Calculated change in volume per atom and maximum atomic spin moment of point defects in crystals that contain rhodium

The table below gives the change in volume per atom and maximum atomic spin moment of 11 point defects in crystals that contain rhodium, all calculated with PBEsol in VASP 6.6.1.

```
crystal    crystal structure                      defect  change in volume (%)  max. spin moment of an atom (μB)
Co7Ag3Rh2               P3m1                    14.3% Al                   2.5                              1.82
AlCo2Rh                 Pmmm                      25% Ag                   1.8                              1.13
Co7Rh3                  P3m1                    14.3% Fe                   0.8                              2.47
Al4CuRh                 I422  Mn-doped, cell of 24 atoms                   0.5                              1.75
Al3Rh             Cu3Au type  Mn-doped, cell of 32 atoms                  -0.3                              1.64
CuRhO2                  R-3m  Ni-doped, cell of 28 atoms                  -0.4                              0.45
Rh                       fcc  Mn-doped, cell of 27 atoms                  -0.4                              2.64
Co3Rh3Ru2               P3m1                    16.7% Zn                  -0.5                              1.78
NaRhO2                  R-3m                      25% Ni                  -2.1                              0.94
PtRhRu2                 P3m1                      25% Co                  -2.1                              1.59
Co2Rh                   P3m1                      25% Ni                  -2.2                              1.80
```

Sorting the crystals by maximum atomic spin moment leaves the change in volume per atom without any clear pattern. Co7Ag3Rh2 with 14.3% Al and Co2Rh with 25% Ni have almost the same maximum atomic spin moment (1.82 μB and 1.80 μB), but their changes in volume per atom differ clearly: 2.5 % against -2.2 %.